Scandium vacancies: calculated defect formation energy and outward shift of the neighbours

We report the defect formation energy and outward shift of the neighbours of 10 scandium vacancies. Each value was calculated with PET-OMat-S, as implemented in UPET.

| crystal | crystal structure | defect | defect formation energy (eV) | mean outward shift of neighbours (Å) |
|---|---|---|---|---|
| ScAlTeC | R3m | Sc vacancy, cell of 27 atoms | 5.88 | 0.58 |
| YSc3O6 | R3 | Sc vacancy (site 1 of 3), cell of 39 atoms | 13.00 | 0.29 |
| Sc3GeN2 | P6_3/mmc | Sc vacancy (3-fold site), cell of 35 atoms | 3.70 | 0.20 |
| ScInN2 | C2/m | Sc vacancy, cell of 31 atoms | 8.24 | 0.19 |
| Y2Sc3N5 | R-3m | Sc vacancy (site 1 of 2), cell of 29 atoms | 9.20 | 0.18 |
| Sc5InN6 | P2/m | Sc vacancy (site 1 of 3), cell of 23 atoms | 9.14 | 0.14 |
| Sc5GaN6 | C2/m | Sc vacancy (site 1 of 3), cell of 35 atoms | 8.95 | 0.12 |
| ScAlN2 | C2/m | Sc vacancy, cell of 31 atoms | 8.69 | 0.09 |
| Sc2Se3 | R-3 | Sc vacancy (site 2 of 3), cell of 39 atoms | 6.76 | 0.05 |
| LiSc2Co | Heusler | Sc vacancy, cell of 31 atoms | 1.72 | −0.44 |

In this table, the outward shift of the neighbours and the defect formation energy vary largely independently of each other. Values of the outward shift of the neighbours lie between −0.44 Å, for the Sc vacancy in LiSc2Co, and 0.58 Å, for the Sc vacancy in ScAlTeC.

Defect energies are for neutral defects, with atoms exchanged with the pure elements.